The mean nearest-neighbour distance and density of states near the Fermi level given here for 15 films with (001) faces came from PBEsol calculations run in the unnamed code.

```
crystal,crystal structure,film,mean nearest-neighbour distance (Å),DOS within 0.2 eV of the Fermi level (states/eV per atom)
Pd(001),fcc,9.7 Å,2.72,2.0
CoRu(001),Cmcm,9.8 Å,2.39,1.3
Mn4Fe9Co2(001),–,"13 Å, Co at the surface",2.37,1.2
Zr2Cu(001),I4/mmm,22.1 Å,2.80,1.1
FeCo2(001),–,"8 Å, Fe at the surface",2.40,1.0
FeGe(001),P2_13,4.6 Å,2.39,0.9
AlW2(001),Fmmm,13.1 Å,2.65,0.8
Al2CoNi(001),P2_1,13.7 Å,2.37,0.7
TiSiGe(001),C2/c,10.8 Å,2.55,0.6
NbPSe(001),Immm,6.2 Å,2.49,0.5
NiSi(001),–,"8 Å, Ni at the surface",2.25,0.4
Sr2CrO4(001),I4/mmm,12.5 Å,2.09,0.4
Ni2PtSi3(001),–,"8 Å, Pt at the surface",2.29,0.4
AlGaAu(001),–,"9 Å, Ga at the surface",2.74,0.3
Ag(001),fcc,8.1 Å,2.84,0.3
```

Knowing the mean nearest-neighbour distance of a crystal here gave no clear indication of its density of states near the Fermi level. With almost equal mean nearest-neighbour distances, 2.72 Å for Pd(001) and 2.74 Å for AlGaAu(001), the two crystals still differed clearly in density of states near the Fermi level: 2.0 states/eV per atom against 0.3 states/eV per atom. Ag(001) came out with the largest mean nearest-neighbour distance (2.84 Å), while Sr2CrO4(001) had the smallest (2.09 Å).